## Crystals that contain lutetium compared by elastic constant C44, Debye temperature and longitudinal speed of sound

Using UPET with PET-MAD-S 1.6, elastic constant C44, Debye temperature and longitudinal speed of sound were calculated for 15 crystals that contain lutetium. The table gives the results.

```
crystal     structure  C44 (GPa)  elastic Debye temperature (K)  longitudinal speed of sound (km/s)
LuAgSeS        I4_1md       22.0                            236                               3.936
LuCdGe         P6_3mc       51.4                            215                               3.470
LuIn2Ge        P4/mmm       24.3                            214                               3.438
Sr2LuVO6       P4/mmm       54.6                            507                               6.278
LuYZnOs         F-43m       44.1                            224                               3.651
Lu4Sb3P         Pm-3m       42.2                            279                               4.081
LuPd3      Cu3Au type       60.5                            272                               3.999
CsLuF4           R-3m       28.8                            268                               3.958
LuAg        CsCl type       39.7                            201                               3.289
LuCuHgAs2        P3m1       22.5                            212                               3.404
LuMgCuAs2        P3m1       41.2                            309                               4.267
LuIn2Si        P4/mmm       27.9                            229                               3.586
Lu2ScCd9        P-3m1       19.7                            193                               3.249
Lu4PN3          Pm-3m      117.0                            459                               5.435
LuN         rock salt      146.5                            493                               5.542
```

Sorting by longitudinal speed of sound puts the crystals roughly, but not strictly, in order of rising elastic constant C44. LuAgSeS and LuAg go against this: LuAgSeS has the higher longitudinal speed of sound (3.936 km/s against 3.289 km/s), yet its elastic constant C44 is lower, 22.0 GPa against 39.7 GPa. Between Lu2ScCd9 (19.7 GPa) and LuN (146.5 GPa) lies the whole spread of elastic constant C44 in this table.